### Formation energy, effective electron mass and band gap for a set of crystals of space group C222

So far, 11 crystals of space group C222 have been calculated with PBEsol in VASP, and their formation energy, effective electron mass and band gap are listed in the table.

| crystal | formation energy (eV/atom) | electron mass (mₑ) | band gap (eV) |
|---|---|---|---|
| Zr2HfSiO8 | -3.272 | 0.866 | 3.4 |
| ZrHf2GeO8 | -3.091 | 1.238 | 4.0 |
| Hf2CO6 | -2.554 | 0.589 | 4.4 |
| Ti2SnO6 | -2.470 | 1.579 | 3.5 |
| Si2CO6 | -2.175 | 0.542 | 5.9 |
| SnC2O6 | -0.918 | 0.647 | 2.3 |
| Y3AlGa4N8 | -0.844 | 0.237 | 1.8 |
| Al6AsP5 | -0.548 | 0.307 | 1.3 |
| AlGaIn4As2P4 | -0.265 | 0.058 | 0.6 |
| Zn3CdP8 | -0.153 | 0.270 | 0.8 |
| ZnCd3P8 | -0.119 | 0.295 | 0.7 |

Where the formation energy is higher, the effective electron mass is usually smaller. The trend does not hold for Ti2SnO6 and Zr2HfSiO8. Although Ti2SnO6 has the higher formation energy (-2.470 eV/atom against -3.272 eV/atom), its effective electron mass is larger: 1.579 mₑ against 0.866 mₑ. On average, the effective electron mass comes to 0.910 mₑ for the 6 crystals that contain oxygen, against 0.233 mₑ for the rest. The largest effective electron mass in the table belongs to Ti2SnO6, at 1.579 mₑ, and the smallest to AlGaIn4As2P4, at 0.058 mₑ.